Below are minimum optical phonon frequency, elastic constant C11, density and elastic constant C12 of 13 crystals of three elements. All values were calculated in SevenNet with SevenNet-0.

```
crystal                min. optical phonon at Γ (cm⁻¹)  C11 (GPa)  density (g/cm³)  C12 (GPa)
NaIF2 (R-3m)                                       -67         11            3.456       16.8
LiGaSe2 (R3m)                                       50         55            4.029       30.2
Cr4C3N (Pm-3m)                                    -111        379            6.236      144.8
LiLa3In4 (I4mm)                                     34         56            6.293       35.9
ZrNb3N4 (P-6m2)                                    100        389            7.888      248.6
HfZnSb (half-Heusler)                               92         52            8.235       81.3
Fe2CoNi (R-3m)                                      81        269            8.429      127.5
Cd4HgO5 (I4/m)                                      74        170            8.691      102.8
CoNiCu2 (I-4m2)                                    142        213            8.923      146.1
HfMo3N4 (P-3m1)                                     62        452           10.253      245.3
WSiGe (I4mm)                                       103        221           10.862      147.0
NiPdPb (P4/nmm)                                     46        135           11.700       98.3
Co2ReSi (Heusler)                                  127        279           11.750      336.0
```

Where the elastic constant C11 is higher, the elastic constant C12 is mostly higher as well. Cr4C3N is an exception: its elastic constant C11 is higher than that of WSiGe (379 GPa against 221 GPa), yet its elastic constant C12 is lower (144.8 GPa against 147.0 GPa). Likewise, Fe2CoNi has a higher elastic constant C11 than CoNiCu2 (269 GPa against 213 GPa), and its elastic constant C12 (127.5 GPa) is nonetheless lower than that of CoNiCu2 (146.1 GPa). For the 3 crystals that contain nitrogen, the elastic constant C11 averages 407 GPa. The remaining crystals average 146 GPa. Imaginary frequencies are listed as negative numbers. Where one appears, the structure is not stable in this form.